We calculate the density, minimum optical phonon frequency and maximum zone-centre phonon frequency without LO shift of 7 crystals of space group I4/mcm with PET-OMAD-S, running UPET, and collect the results in this table. The calculations do not produce the mean atomic mass. We compute it from the formula.

```
crystal  density (g/cm³)  min. optical phonon at Γ (cm⁻¹)  mean atomic mass (u)  max. phonon at Γ, no LO shift (cm⁻¹)
Zr2Ni                7.6                             98.7                    80                                   228
Ta2Be               14.2                             89.2                   124                                   566
Nb5Sn3               9.0                             82.5                   103                                   285
Ti2Ir                9.7                             77.4                    96                                   254
KInSe2               4.7                             62.3                    78                                   228
NaInSe2              5.0                             53.5                    74                                   235
LiInSe2              5.1                           -134.2                    70                                   241
```

The series LiInSe2 241 cm⁻¹, NaInSe2 235 cm⁻¹, KInSe2 228 cm⁻¹ replaces one element by the next one down its group, and the maximum zone-centre phonon frequency without LO shift drops at every step. As a rule, though not without exceptions, the density is higher where the maximum zone-centre phonon frequency without LO shift is higher. NaInSe2 breaks the pattern relative to Zr2Ni. Its maximum zone-centre phonon frequency without LO shift is higher (235 cm⁻¹ against 228 cm⁻¹), while its density is lower (5.0 g/cm³ against 7.6 g/cm³). In the table of phonon frequencies, the minus sign denotes an imaginary frequency. A structure with an imaginary frequency is not stable as it stands.